# Young's modulus, mean nearest-neighbour distance and Debye temperature of crystals of space group C2/m

The table below lists the Young's modulus, mean nearest-neighbour distance and Debye temperature of 9 crystals of space group C2/m, all calculated with HSE06 in the unnamed plane-wave code.

```
crystal	Young's modulus (GPa)	mean nearest-neighbour distance (Å)	elastic Debye temperature (K)
VMoSi4	390.9	2.553	759.9
MoP2	335.9	2.372	642.9
NbO2	168.9	1.920	491.1
HfZn3Al2Ga	134.1	2.773	363.3
HfZn3AlGa2	130.8	2.768	343.8
Sc2InCu3O6	122.2	1.911	418.7
Mg6TeSe5	103.5	2.705	371.0
Mg6Te5Se	85.4	2.857	304.4
CdPbS2	70.8	2.709	231.8
```

Of all the crystals in the table, Mg6Te5Se has the largest mean nearest-neighbour distance, 2.857 Å, and Sc2InCu3O6 the smallest, 1.911 Å. Crystals with a higher Debye temperature tend to have a smaller mean nearest-neighbour distance, though the rule is not without exceptions. One departure from the rule is found in VMoSi4, whose Debye temperature of 759.9 K is higher than the 418.7 K of Sc2InCu3O6, while its mean nearest-neighbour distance of 2.553 Å is larger than the 1.911 Å of Sc2InCu3O6. The comparison of HfZn3Al2Ga with CdPbS2 likewise runs against the trend. The Debye temperature of HfZn3Al2Ga is higher (363.3 K versus 231.8 K), but its mean nearest-neighbour distance of 2.773 Å is larger than the 2.709 Å of CdPbS2.